Volume per atom and net spin moment per atom of crystals of space group P-62m

Below are the volume per atom and net spin moment per atom of 15 crystals of space group P-62m. They come from PBE calculations in VASP 6.6.1.

```
crystal,volume per atom (Å³),net moment per atom (μB)
LaMg4Co,22.52,0.02
Ca3MnAl9Si5,18.20,0.00
YFe3Sn2,18.16,0.94
Na3Al9FeSi5,17.59,0.00
FePtSb,17.07,0.87
Mg3MnAl9Si5,16.84,0.00
Zr3Mn3SiGe2,16.40,0.81
Li3Al9CoSi5,16.12,0.00
LaGa2Ni3,16.07,0.00
TaFePt,15.16,0.69
Sc3Co9Si2Sn3,14.22,0.00
VAlRh,14.11,0.00
Nb3Co3Si2Ge,13.85,0.00
Co9Rh2Ir,11.98,1.41
VCrRh2B2,10.70,0.00
```

Net spin moment per atom and volume per atom vary without a clear pattern across the table.

PBE usually gives volumes slightly larger than measured. Densities are therefore slightly too low.